Listed here are 14 crystals that contain tungsten together with their bulk modulus, density, Young's modulus and minimum optical phonon frequency, which were obtained from PBE calculations in the unnamed plane-wave code.

| crystal | structure | bulk modulus (GPa) | density (g/cm³) | Young's modulus (GPa) | min. optical phonon at Γ (cm⁻¹) |
|---|---|---|---|---|---|
| WMo3N4 | P-3m1 | 358.7 | 10.816 | 533 | 88 |
| W5Mo2 | Fmmm | 290.7 | 16.429 | 359 | 55 |
| HfWSiC | Pmmm | 174.8 | 11.507 | 172 | -202 |
| Ti3Al2W3C4 | P-3m1 | 207.4 | 8.903 | 349 | 56 |
| WPbO4 | I4_1/amd | 60.5 | 7.012 | 46 | 48 |
| ZnWO3 | C2/m | 156.2 | 8.458 | 133 | 92 |
| WN | wurtzite | 299.9 | 13.846 | 198 | 86 |
| Nb2W3 | Fmmm | 246.4 | 14.589 | 270 | 66 |
| TiVW2O8 | Immm | 220.2 | 7.517 | 295 | 134 |
| W2Mo5 | C2/m | 272.5 | 12.652 | 333 | 143 |
| TaW2MoN4 | P3m1 | 354.4 | 14.028 | 544 | 81 |
| TiWO4 | I-4m2 | 176.9 | 7.307 | 232 | 113 |
| NbVW2 | P2/m | 236.8 | 13.357 | 208 | 139 |
| WSO6 | P4/mmm | 159.7 | 5.215 | 286 | -708 |

Crystals with a higher bulk modulus tend to have a higher density as well. An exception is WMo3N4: its bulk modulus (358.7 GPa) is higher than that of Nb2W3 (246.4 GPa), yet its density, 10.816 g/cm³, is lower than that of Nb2W3 (14.589 g/cm³).

Negative entries in the phonon table denote imaginary frequencies, which indicate that the structure is not stable in this form.